The following table gathers 14 crystals that contain selenium, together with their band gaps as calculated at the PBE0 level in the unnamed plane-wave code. All calculations start from structures that were relaxed with r2SCAN in a previous step. The mean atomic mass is included for comparison. It follows from the formula rather than from any calculation.

```json
[
  {"crystal": "GeBi2Te3Se", "structure": "Imm2", "mean atomic mass (u)": 136, "band gap (eV)": 0.58},
  {"crystal": "Sc2GeTe3Se", "structure": "Imm2", "mean atomic mass (u)": 89, "band gap (eV)": 1.42},
  {"crystal": "CdHgSeS", "structure": "Pmm2", "mean atomic mass (u)": 106, "band gap (eV)": 1.46},
  {"crystal": "Cd6Te3Se2S", "structure": "P3m1", "mean atomic mass (u)": 104, "band gap (eV)": 1.59},
  {"crystal": "GaInCu2Se4", "structure": "I-4", "mean atomic mass (u)": 78, "band gap (eV)": 1.68},
  {"crystal": "In2Ag2SeS3", "structure": "C2", "mean atomic mass (u)": 78, "band gap (eV)": 1.98},
  {"crystal": "Zn6Te3Se2S", "structure": "P3m1", "mean atomic mass (u)": 80, "band gap (eV)": 2.08},
  {"crystal": "Cd5Se2S3", "structure": "R3m", "mean atomic mass (u)": 82, "band gap (eV)": 2.29},
  {"crystal": "ZnCdSeS", "structure": "Pmm2", "mean atomic mass (u)": 72, "band gap (eV)": 2.65},
  {"crystal": "Zn2CdSe2S", "structure": "P3m1", "mean atomic mass (u)": 72, "band gap (eV)": 2.89},
  {"crystal": "In2Au2SeS3", "structure": "C2", "mean atomic mass (u)": 100, "band gap (eV)": 2.92},
  {"crystal": "MgZn2Se2S", "structure": "P3m1", "mean atomic mass (u)": 58, "band gap (eV)": 3.46},
  {"crystal": "Li2In2SeS3", "structure": "C2", "mean atomic mass (u)": 52, "band gap (eV)": 3.70},
  {"crystal": "Zn2BeSe2S", "structure": "P3m1", "mean atomic mass (u)": 55, "band gap (eV)": 3.73}
]
```

Of all the crystals here, Zn2BeSe2S has the largest band gap (3.73 eV), while GeBi2Te3Se has the smallest (0.58 eV). If you plot the mean atomic mass against the band gap, most points follow a falling trend, so a larger band gap usually means a lower mean atomic mass.

Contrary to this tendency, In2Au2SeS3 has a larger band gap than GaInCu2Se4 (2.92 eV against 1.68 eV), while its mean atomic mass is higher (100 u against 78 u). Averaged over the 11 crystals that contain sulfur, the band gap comes to 2.61 eV, compared with 1.23 eV for the rest of the table.